The table lists the gap between filled and empty levels and defect formation energy of 8 point defects in crystals that contain magnesium. All values were calculated with PBEsol in Quantum ESPRESSO.

<table>
<tr><th>crystal</th><th>crystal structure</th><th>defect</th><th>gap between filled and empty levels (eV)</th><th>defect formation energy (eV)</th></tr>
<tr><td>Mg2Si</td><td>antifluorite</td><td>O interstitial, cell of 25 atoms</td><td>0.0</td><td>-3.201</td></tr>
<tr><td>MgZnCd2O4</td><td>R3m</td><td>Cd-on-Zn antisite, cell of 32 atoms</td><td>0.2</td><td>0.844</td></tr>
<tr><td>Mg2TiGeO6</td><td>R3</td><td>Ti-on-Mg antisite (site 1 of 2), cell of 40 atoms</td><td>0.0</td><td>0.911</td></tr>
<tr><td>CaMgSi</td><td>Pnma</td><td>Mg vacancy, cell of 23 atoms</td><td>0.0</td><td>1.951</td></tr>
<tr><td>MgZnGe2O6</td><td>R3</td><td>Ge-on-Zn antisite, cell of 40 atoms</td><td>1.7</td><td>2.095</td></tr>
<tr><td>MgZn3Te4</td><td>I-42m</td><td>Zn vacancy (site 2 of 2), cell of 31 atoms</td><td>0.0</td><td>2.411</td></tr>
<tr><td>MgZn2Te3</td><td>P-4m2</td><td>Zn vacancy (site 1 of 2), cell of 23 atoms</td><td>0.0</td><td>2.471</td></tr>
<tr><td>RbMg4ScAs4</td><td>P2/m</td><td>Mg vacancy (7-fold site), cell of 29 atoms</td><td>0.0</td><td>2.968</td></tr>
</table>

At one end of the defect formation energy column stands the Mg vacancy in RbMg4ScAs4 with 2.968 eV. At the other end stands the O interstitial in Mg2Si with -3.201 eV. Knowing the defect formation energy of a crystal here says little about its gap between filled and empty levels. Each defect is neutral, and its energy assumes that atoms are exchanged with the pure elements.